For 14 crystals that contain tungsten, the minimum optical phonon frequency and Debye temperature were calculated with SevenNet-l3i5 using SevenNet. The results are collected in the following table.

\begin{tabular}{lrrr}
\hline
crystal & structure & min. optical phonon at Γ (cm⁻¹) & elastic Debye temperature (K) \\
\hline
NbWMo2 & P2/m & 110.9 & 285 \\
ZrW2Si2 & I4/mmm & 62.9 & 298 \\
Ru4W & I4/m & 87.1 & 346 \\
WMoC & R3m & 122.2 & 353 \\
WSiC2 & Pm & 44.1 & 377 \\
WSiGe & Cm & 65.0 & 396 \\
TiTaWSi6 & P2 & 94.6 & 400 \\
ZrWO4 & Pc & 87.6 & 428 \\
Ba2TiWO6 & P4/mmm & -226.0 & 433 \\
W2MoSi4Ge2 & Imm2 & 106.2 & 437 \\
Ta2W3C2N3 & Pm & 54.6 & 450 \\
VWN2 & Pmm2 & 129.3 & 464 \\
HfWMo2N4 & P2/m & -94.4 & 471 \\
CrCo2WO8 & P2 & 118.6 & 516 \\
\hline
\end{tabular}

The minimum optical phonon frequency and the Debye temperature do not appear to be related in any systematic way here. The highest minimum optical phonon frequency in the table belongs to VWN2 (129.3 cm⁻¹), the lowest to Ba2TiWO6 (-226.0 cm⁻¹).

A negative value among the phonon frequencies stands for an imaginary frequency. It follows that the structure is unstable in the form in which it was calculated.